# Calculated volume per atom and formation energy for a set of crystals of space group Imma

Using PBEsol within the unnamed code, we calculated the volume per atom and formation energy of 17 crystals of space group Imma. The results are collected in the table. Unlike the other columns, the mean atomic mass is determined by the formula alone and not by the calculations.

| crystal | volume per atom (Å³) | formation energy (eV/atom) | mean atomic mass (u) |
|---|---|---|---|
| ZnAlInO4 | 11.1 | -2.07 | 38.7 |
| LiWAsO6 | 13.3 | -1.78 | 40.2 |
| Ca3GeS | 27.5 | -1.13 | 45.0 |
| LiWSbO6 | 14.8 | -1.85 | 45.4 |
| VMoN | 11.0 | -0.74 | 53.6 |
| LiWBiO6 | 15.9 | -1.58 | 55.1 |
| TiCoCu | 12.3 | -0.16 | 56.8 |
| Ti2CdSi | 15.9 | -0.31 | 59.1 |
| ScTaC2 | 11.4 | -0.75 | 62.5 |
| NbCoAg | 14.9 | 0.36 | 86.6 |
| LuMnCo | 14.2 | -0.17 | 96.3 |
| PbSnS2 | 24.7 | -0.51 | 97.5 |
| TiCoIr | 13.6 | -0.45 | 99.7 |
| TeSe | 26.6 | 0.07 | 103.3 |
| InAg | 20.2 | 0.01 | 111.3 |
| LaAg2 | 23.3 | -0.28 | 118.2 |
| KHg2 | 30.0 | -0.27 | 146.8 |

The formation energy generally follows the mean atomic mass, being higher in crystals whose mean atomic mass is higher. One departure from the trend concerns LaAg2 and NbCoAg: the mean atomic mass of LaAg2 is higher (118.2 u versus 86.6 u), yet its formation energy (-0.28 eV/atom) is lower than that of NbCoAg (0.36 eV/atom).

Likewise, PbSnS2 does not follow the trend when compared with TiCoCu: its mean atomic mass is higher (97.5 u against 56.8 u), whereas its formation energy, at -0.51 eV/atom, is lower than the -0.16 eV/atom of TiCoCu. The series LiWAsO6 -1.78 eV/atom, LiWSbO6 -1.85 eV/atom, LiWBiO6 -1.58 eV/atom, which differs only in one element of the same group, shows no uniform trend in formation energy. The highest formation energy in the table, 0.36 eV/atom, belongs to NbCoAg, and the lowest, -2.07 eV/atom, to ZnAlInO4. Separating the 4 crystals that contain oxygen from the rest gives mean formation energy values of -1.82 eV/atom and -0.33 eV/atom, respectively. These results do not show that every crystal considered can be synthesised. Several of the structures are hypothetical.